**Net spin moment per atom and mean nearest-neighbour distance of crystals that contain iron**

The table gives net spin moment per atom and mean nearest-neighbour distance for 14 crystals that contain iron, calculated with PBEsol in the unnamed plane-wave code.

| crystal | net moment per atom (μB) | mean nearest-neighbour distance (Å) |
|---|---|---|
| FePdSn4 (I422) | 0.19 | 2.7870 |
| MgHf2CdFe4Re4 (P1) | 0.37 | 2.6100 |
| FeNi2Pt (P4/mmm) | 1.18 | 2.5641 |
| ZnFe2Pd (P4/mmm) | 0.00 | 2.5575 |
| Fe5Ni2Pd2Pt (P4mm) | 1.63 | 2.5511 |
| GdFe3 (R-3m) | 2.93 | 2.5257 |
| MnFeCo2Ni4 (Pmm2) | 1.37 | 2.4521 |
| AlFeCo2 (Heusler) | 1.24 | 2.4363 |
| Fe7Ni (Cmmm) | 2.17 | 2.4213 |
| Ba2TiFeO6 (P4/mmm) | 0.34 | 2.1021 |
| FeSbO3 (P4mm) | 1.00 | 1.9546 |
| LiZr2FeO6 (Amm2) | 0.50 | 1.9399 |
| Mn2FeCuO6 (R3) | 0.10 | 1.8796 |
| FeBO3 (R-3c) | 0.95 | 1.5107 |

The largest net spin moment per atom is that of GdFe3, at 2.93 μB, and the smallest is that of ZnFe2Pd, at 0.00 μB. Across these crystals, mean nearest-neighbour distance and net spin moment per atom appear unrelated. The 4 crystals that contain nickel have a mean net spin moment per atom of 1.59 μB, the others one of 0.76 μB.

Whether every crystal here can actually be made is not shown by calculations of this kind. Some exist only on paper.